### Work function, mean nearest-neighbour distance and surface energy across films with (100) faces

Below are 8 films with (100) faces with their work function, mean nearest-neighbour distance and surface energy, all computed at the r2SCAN level using the unnamed plane-wave code.

| crystal | crystal structure | film | work function (eV) | mean nearest-neighbour distance (Å) | surface energy (J/m²) |
|---|---|---|---|---|---|
| Al2Ru(100) | Fddd | 8.2 Å | 4.66 | 2.4863 | 2.6 |
| ZrGeTe(100) | P4/nmm | 5.8 Å | 4.35 | 2.8378 | 1.3 |
| CrAl(100) | P4/nmm | 11.9 Å | 4.26 | 2.4390 | 2.7 |
| NiCu5(100) | C2/m | 6.1 Å | 4.91 | 2.4854 | 1.6 |
| NiPdSi2(100) | Pmn2_1 | 11.9 Å | 4.73 | 2.3016 | 1.6 |
| Sc4AlN5(100) | C2/m | 9.0 Å | 3.26 | 2.0364 | 3.7 |
| BaAl4(100) | I4/mmm | 13.6 Å | 3.44 | 2.8508 | 0.8 |
| TaNbP2(100) | Imm2 | 5.0 Å | 4.62 | 2.4522 | 2.9 |

As the surface energy rises, the mean nearest-neighbour distance mostly drops, though not in every case. Compare TaNbP2(100) and NiPdSi2(100): TaNbP2(100) has the higher surface energy, 2.9 J/m² against 1.6 J/m², yet its mean nearest-neighbour distance of 2.4522 Å is larger than the 2.3016 Å found for NiPdSi2(100). The largest mean nearest-neighbour distance in the table belongs to BaAl4(100) (2.8508 Å), the smallest to Sc4AlN5(100) (2.0364 Å).